Below are maximum atomic spin moment and gap between filled and empty levels for 10 fluorine interstitials. All numbers come from HSE06@PBE calculations run in GPAW 26.7.0. Geometries come from an earlier relaxation with r2SCAN.

| crystal | crystal structure | defect | max. spin moment of an atom (μB) | gap between filled and empty levels (eV) |
|---|---|---|---|---|
| LiF | rock salt | F interstitial, cell of 33 atoms | 0.351 | 3.82 |
| ZnF2 | P4_2/mnm | F interstitial, cell of 25 atoms | 0.361 | 3.20 |
| MgZnO2 | R-3m | F interstitial, cell of 29 atoms | 0.306 | 3.11 |
| Nb2O5 | Pbam | F interstitial, cell of 29 atoms | 0.479 | 2.89 |
| Si3GeO8 | C2 | F interstitial, cell of 25 atoms | 0.386 | 2.68 |
| B2O3 | P3_121 | F interstitial, cell of 46 atoms | 0.325 | 2.45 |
| Al2GaInO6 | Cm | F interstitial, cell of 31 atoms | 0.320 | 1.77 |
| PbF2 | Pnma | F interstitial, cell of 25 atoms | 0.285 | 1.11 |
| ZrHfGe2O8 | I-4 | F interstitial, cell of 25 atoms | 0.194 | 1.11 |
| Ga3AsN2 | Cmc2_1 | F interstitial, cell of 37 atoms | 0.205 | 0.85 |

The maximum atomic spin moment mostly follows the gap between filled and empty levels: the larger the one, the larger the other, with some exceptions. Not every pair fits. The F interstitial in LiF has 3.82 eV for the gap between filled and empty levels and the F interstitial in Nb2O5 has 2.89 eV, but the maximum atomic spin moment of the F interstitial in LiF (0.351 μB) is smaller than that of the F interstitial in Nb2O5 (0.479 μB).